11 crystals that contain nitrogen. Columns: band gaps. Values calculated with HSE06@PBE, run in GPAW. Geometry from a prior relaxation with r2SCAN+D3(BJ). The mean atomic mass column comes from the formula, not from the calculations.

```
crystal,structure,band gap (eV),mean atomic mass (u)
GaB3N4,Imm2,3.0,19.8
GaB4As2N3,Cm,1.3,30.5
GaN5O14,I-4,3.9,18.2
B3PN2,Amm2,1.5,15.2
AlBPN,P-6m2,1.3,20.7
B2AsN,Cmm2,1.1,27.6
GaBPN,P-6m2,1.3,31.4
ZrBrN,Pmmn,3.1,61.7
AgNO2,Imm2,2.8,38.5
GaB3PN3,P3m1,1.0,21.9
InB3AsN3,Pmm2,1.6,33.0
```

The largest band gap belongs to GaN5O14 (3.9 eV) and the smallest to GaB3PN3 (1.0 eV). Band gap and mean atomic mass show no consistent trend here. Mean band gap: 1.5 eV for the 8 crystals that contain boron, 3.3 eV for the others.